Computed substitution energy and change in volume per atom across point defects in crystals that contain selenium

The table below lists the calculated substitution energy and change in volume per atom of 12 point defects in crystals that contain selenium. All values were obtained with PBEsol in the unnamed code.

```
crystal      crystal structure                      defect  substitution energy (eV)  change in volume (%)
CdCuAgSnSe4                I-4   S-doped, cell of 40 atoms                    -0.152                  -0.7
TaCu3Se4                 P-43m  Te-doped, cell of 32 atoms                     0.539                   1.0
NiSbSe                   P2_13  Cr-doped, cell of 24 atoms                     0.748                   1.2
BaScCuSe3                 Cmcm  Br-doped, cell of 36 atoms                     0.578                   0.7
ZnSe                  wurtzite  Pb-doped, cell of 36 atoms                     1.527                   3.2
Ti5Se4                    I4/m  Te-doped, cell of 27 atoms                     1.026                   1.5
Hg4TeSe3                  P3m1  Ag-doped, cell of 32 atoms                     0.372                  -1.1
ZnCu2SiSe4                 I-4  In-doped, cell of 32 atoms                     1.453                   2.7
SnSe                 rock salt  Cu-doped, cell of 32 atoms                     1.202                  -0.4
Hg2SeS                    P3m1  Bi-doped, cell of 32 atoms                     1.565                   2.4
Pt2TeSe2S                   Cm  Cl-doped, cell of 36 atoms                     0.439                   0.8
Bi3SbSe3                P2_1/m  Ge-doped, cell of 28 atoms                     0.827                  -0.5
```

The highest substitution energy in the table belongs to Bi-doped Hg2SeS, at 1.565 eV, and the lowest to S-doped CdCuAgSnSe4, at -0.152 eV. There is a general tendency for the change in volume per atom to be larger in crystals whose substitution energy is higher. Not every pair follows the rule. For Cu-doped SnSe the substitution energy is 1.202 eV and for Te-doped TaCu3Se4 it is 0.539 eV, yet the change in volume per atom of Cu-doped SnSe (-0.4 %) is smaller than that of Te-doped TaCu3Se4 (1.0 %).

Each defect is taken as neutral, and its energy is computed for atoms exchanged with the pure elements.